Calculated values (SevenNet-0, SevenNet 0.13.0) of the bulk modulus, volume per atom and shear modulus are tabulated for 18 crystals that contain oxygen.

| crystal | bulk modulus (GPa) | volume per atom (Å³) | shear modulus (GPa) |
|---|---|---|---|
| Pb6Se5O (C2/m) | 26.5 | 28.65 | 14 |
| Y4BrCl3O4 (I4mm) | 28.3 | 20.30 | 22 |
| SrCaIr3O8 (R3m) | 100.1 | 13.89 | 27 |
| Sr2Ir3O8 (R-3m) | 109.9 | 14.42 | 29 |
| MgZn3Cd2O6 (C2) | 114.5 | 13.82 | 32 |
| ZnSnO3 (C2/m) | 114.9 | 12.75 | 42 |
| CsRbSb2O6 (Fm-3m) | 116.0 | 14.20 | 87 |
| ZrHfGe2O8 (C2/m) | 123.5 | 11.69 | 69 |
| AlCuSnO4 (Imma) | 126.6 | 11.35 | 29 |
| MgZn6O7 (Cm) | 126.9 | 12.40 | 38 |
| LaY5Nb2O14 (C2/m) | 130.6 | 13.74 | 69 |
| MgSc4ZnO8 (F-43m) | 140.3 | 12.26 | 63 |
| Sc2AlGa4InO12 (P1) | 141.2 | 11.84 | 49 |
| Ca2NbSnO6 (P4/mmm) | 147.4 | 13.50 | 59 |
| Ba2TiTaO6 (P4/mmm) | 154.0 | 13.74 | 84 |
| ZnGeO3 (R-3) | 162.6 | 10.35 | 36 |
| Re2MoO9 (Cmmm) | 163.0 | 15.13 | 97 |
| TiNb3O8 (Cmmm) | 221.7 | 11.90 | 70 |

The highest shear modulus in the table is found for Re2MoO9 (97 GPa), the lowest for Pb6Se5O (14 GPa). Crystals with a higher bulk modulus mostly have a higher shear modulus as well. ZnGeO3 and CsRbSb2O6 run against this. ZnGeO3 has the higher bulk modulus (162.6 GPa against 116.0 GPa), but its shear modulus, 36 GPa, is lower than the 87 GPa of CsRbSb2O6. ZnSnO3 (bulk modulus 114.9 GPa, shear modulus 42 GPa) and CsRbSb2O6 (bulk modulus 116.0 GPa, shear modulus 87 GPa) match in the one property but not in the other.